Calculated minimum direct gaps for 11 crystals of three elements (TPSS, VASP). Before these runs the structures were relaxed with a different method, PBEsol. The mean atomic mass needs no calculation beyond the formula.

\begin{tabular}{lrr}
\hline
crystal & mean atomic mass (u) & minimum direct gap (eV) \\
\hline
GeSnTe2 (R-3m) & 111.63 & 0.20 \\
NbSbO4 (Cmmm) & 46.44 & 0.46 \\
KSnAs (P6\_3mc) & 77.58 & 0.61 \\
YbPbSe2 (R-3m) & 134.55 & 1.33 \\
GaAl3As4 (R3m) & 56.29 & 1.38 \\
GeSn3O8 (P-4m2) & 46.40 & 1.80 \\
SrSnO3 (cubic perovskite) & 50.87 & 2.51 \\
Mg5Cd3S8 (P222) & 44.70 & 2.62 \\
HfTiO4 (P2\_12\_12) & 48.39 & 2.84 \\
HfSiO4 (I4\_1/a) & 45.10 & 5.16 \\
AlPO4 (I-4) & 20.33 & 6.16 \\
\hline
\end{tabular}

Of all entries, AlPO4 shows the largest minimum direct gap (6.16 eV) and GeSnTe2 the smallest (0.20 eV). On the whole, crystals with a higher mean atomic mass have a smaller minimum direct gap, though not without exception. Against the trend, GaAl3As4 has a minimum direct gap of 1.38 eV, larger than the 0.46 eV of NbSbO4, even though its mean atomic mass of 56.29 u is higher than the 46.44 u of NbSbO4. Split by whether they contain oxygen: 6 crystals do, with a mean minimum direct gap of 3.15 eV, and the rest average 1.23 eV. For Mg5Cd3S8 and HfSiO4 the mean atomic mass is almost equal (44.70 u, 45.10 u), while the minimum direct gap is 2.62 eV for the first and 5.16 eV for the second.